Worked example: density of states near the Fermi level and volume per atom of crystals that contain silicon

Using VASP at the PBEsol level, we computed the density of states near the Fermi level and volume per atom of 14 crystals that contain silicon. The table collects these results.

```
crystal      structure  DOS within 0.2 eV of the Fermi level (states/eV per atom)  volume per atom (Å³)
NiPdSi           P-62m                                                       0.24                  12.3
Si3Sn3C4            P1                                                       0.25                  16.1
HfTiSiGe            Pm                                                       0.26                  16.2
NiSi2            P-3m1                                                       0.29                  12.4
Ti2CrSi6          C222                                                       0.36                  13.1
Au4SiGeSb4        Amm2                                                       0.38                  22.9
NiAuSi4         P4/mmm                                                       0.38                  15.3
NiMoSi2           P2_1                                                       0.40                  12.8
NbSi2B             R3m                                                       0.41                  13.6
Si3Pb7             R3m                                                       0.45                  33.2
Ti2Ni3PtSi2         Pm                                                       0.46                  12.7
Mo3SiC4          P-43m                                                       0.66                  12.1
TiSi2           I4/mmm                                                       0.77                  13.9
SrTiSi2         Pmc2_1                                                       0.86                  21.8
```

We looked for a link between the volume per atom and the density of states near the Fermi level in this table and found none that is clear. The volume per atom ranges from 12.1 Å³ for Mo3SiC4 to 33.2 Å³ for Si3Pb7.